The following table gives calculated values for 19 crystals that contain gallium: the bulk modulus, shear modulus and transverse speed of sound, obtained with MACE-MPA-0 in MACE. Some of these crystals exist only on paper, and calculations like these do not show which of them can be made.

| crystal | bulk modulus (GPa) | shear modulus (GPa) | transverse speed of sound (km/s) |
|---|---|---|---|
| Ga2FeTe4 (P-42m) | 34 | 18 | 1.824 |
| GaIn5SbAs5 (P3m1) | 51 | 21 | 1.991 |
| Ga2InB2Sb5 (R3m) | 54 | 22 | 1.997 |
| GaAuS2 (P3m1) | 59 | 11 | 1.339 |
| Mn3Ga4 (Immm) | 83 | 40 | 2.333 |
| Al4GaAs3P2 (I-4m2) | 86 | 38 | 3.327 |
| AlGa3S6 (R3) | 88 | 23 | 2.463 |
| AlGaS3 (R-3) | 89 | 23 | 2.544 |
| AlGa3P2N2 (Cmm2) | 89 | 40 | 3.050 |
| Ga2Ni3Sn2 (Cm) | 95 | 38 | 2.191 |
| Ba3Ga2O6 (I4/mmm) | 95 | 43 | 2.663 |
| Ga12CoIr3 (Amm2) | 112 | 50 | 2.399 |
| AlGaIn2N4 (P-42m) | 132 | 63 | 3.257 |
| Ga2Pd5Pt (I4/mmm) | 145 | 50 | 2.056 |
| GaInO3 (P6_3/mmc) | 160 | 70 | 3.308 |
| Sc2Zn2AlGaO8 (Pm) | 163 | 63 | 3.688 |
| YGa2N3 (P-3m1) | 164 | 39 | 2.444 |
| La2ScGaO6 (Fm-3m) | 175 | 43 | 2.602 |
| AlGaO3 (R3m) | 202 | 97 | 4.459 |

As a tendency, a higher shear modulus goes with a higher bulk modulus. A few crystals may depart from it. Not every pair follows the tendency. Ga12CoIr3 has the higher shear modulus (50 GPa, compared with 39 GPa for YGa2N3), yet its bulk modulus is lower (112 GPa, compared with 164 GPa). The highest bulk modulus belongs to AlGaO3, at 202 GPa. The lowest bulk modulus belongs to Ga2FeTe4, at 34 GPa. A mean bulk modulus of 159 GPa is found for the 5 crystals that contain oxygen, against 92 GPa for the remaining ones.